Below are the mean nearest-neighbour distance, surface energy, density of states near the Fermi level and work function for 10 films that contain copper, calculated with LDA as implemented in VASP.

```
crystal             crystal structure    film  mean nearest-neighbour distance (Å)  surface energy (J/m²)  DOS within 0.2 eV of the Fermi level (states/eV per atom)  work function (eV)
NiCu(10-10)                      R-3m   3.5 Å                                2.353                    2.5                                                      1.418                5.23
Al2CoCu(110)                   P4/mmm   4.0 Å                                2.447                    2.0                                                      0.845                4.93
Cu3Sn(100)                       Pmmn   6.3 Å                                2.567                    1.2                                                      0.362                4.88
Al5Ni2Cu2Pt(11-20)               P3m1   4.0 Å                                2.412                    1.7                                                      0.616                4.74
CuPtSn2(10-10)                  P-3m1  10.6 Å                                2.612                    1.1                                                      0.473                4.60
Al2CuAg(110)                     P4mm   4.0 Å                                2.567                    1.3                                                      0.387                4.59
Al4CuRu(11-20)                   R-3m   6.1 Å                                2.442                    1.6                                                      0.620                4.58
Al5Cu2(010)                       P-1  11.3 Å                                2.544                    1.2                                                      0.358                4.40
Al2Cu(100)                     I4/mcm   8.9 Å                                2.444                    1.6                                                      0.407                4.35
SrCuAgSi(11-20)                   R3m   6.3 Å                                2.518                    1.0                                                      0.473                2.79
```

On the whole, a larger mean nearest-neighbour distance goes along with a lower surface energy in this set. The trend breaks for Cu3Sn(100) relative to SrCuAgSi(11-20), where a larger mean nearest-neighbour distance (2.567 Å rather than 2.518 Å) comes with a surface energy that is higher, namely 1.2 J/m² rather than 1.0 J/m². The surface energy is highest for NiCu(10-10), at 2.5 J/m², and lowest for SrCuAgSi(11-20), at 1.0 J/m².